Calculated band gap, ionisation energy and electron affinity for films with (001) faces

This table holds band gap, ionisation energy and electron affinity for 8 films with (001) faces. The values come from LDA calculations in VASP 6.6.1. Structure relaxation was done separately, with PBE.

\begin{tabular}{lrrrrr}
\hline
crystal & crystal structure & film & band gap (eV) & ionisation energy (eV) & electron affinity (eV) \\
\hline
AgCl(001) & rock salt & 14.0 Å & 0.757 & 5.82 & 5.06 \\
SiO2(001) & P4\_12\_12 & 5.3 Å & 3.261 & 8.25 & 4.99 \\
TiO2(001) & C2/m & 6.3 Å & 2.375 & 7.24 & 4.87 \\
BiSeCl(001) & Pnma & 7.8 Å & 1.654 & 6.27 & 4.62 \\
HfO2(001) & P2\_1/c & 13.2 Å & 3.636 & 7.42 & 3.79 \\
ZrHfO4(001) & P2\_1/c & 5.4 Å & 3.378 & 7.03 & 3.65 \\
Sc4InN5(001) & I4/m & 4.5 Å & 1.367 & 4.27 & 2.90 \\
BaO2(001) & I4/mmm & 3.5 Å & 2.550 & 4.61 & 2.06 \\
\hline
\end{tabular}

Crystals with a higher ionisation energy mostly have a larger band gap. BiSeCl(001) runs against this: its ionisation energy is higher than that of BaO2(001) (6.27 eV against 4.61 eV), but its band gap is smaller (1.654 eV against 2.550 eV).